For each of 12 films with (110) faces that contain gold, the table gives work function, surface energy and mean nearest-neighbour distance. The values come from calculations with PBE, carried out in VASP.

```
crystal        crystal structure    film  work function (eV)  surface energy (J/m²)  mean nearest-neighbour distance (Å)
TiCoAuMo(110)               P4mm   4.5 Å                4.41                   1.71                               2.4777
ScAuGe(110)         half-Heusler   6.7 Å                4.36                   1.33                               2.7064
NiAu(110)                 P4/mmm   4.2 Å                5.23                   1.27                               2.6008
LuAuSn(110)         half-Heusler   7.1 Å                4.20                   1.18                               2.8696
CuAu(110)                 P4/mmm   4.0 Å                5.01                   1.09                               2.6394
LuAu(110)              CsCl type  10.0 Å                3.56                   1.04                               2.9665
YAu(110)               CsCl type  12.7 Å                3.30                   0.94                               3.0326
LaMgAlAu(110)              F-43m  12.7 Å                3.46                   0.79                               2.9753
Au(110)                      bcc   9.3 Å                5.21                   0.79                               2.8509
ZnAu(110)              CsCl type  13.5 Å                4.86                   0.74                               2.7477
CdAuSb(110)         half-Heusler   7.1 Å                4.48                   0.48                               2.8037
InAu(110)                 P4/mmm   8.0 Å                4.39                   0.33                               2.9793
```

The largest work function in the table belongs to NiAu(110) (5.23 eV), the smallest work function to YAu(110) (3.30 eV). The table shows a tendency for the work function to be smaller in crystals whose mean nearest-neighbour distance is larger. An exception is Au(110): its mean nearest-neighbour distance is larger than that of TiCoAuMo(110) (2.8509 Å against 2.4777 Å), but its work function is larger (5.21 eV against 4.41 eV). Likewise, CdAuSb(110) has a larger mean nearest-neighbour distance than ScAuGe(110) (2.8037 Å and 2.7064 Å), but a larger work function (4.48 eV and 4.36 eV). LuAu(110) and InAu(110) have nearly the same mean nearest-neighbour distance (2.9665 Å and 2.9793 Å), but their work function differs clearly: 3.56 eV and 4.39 eV.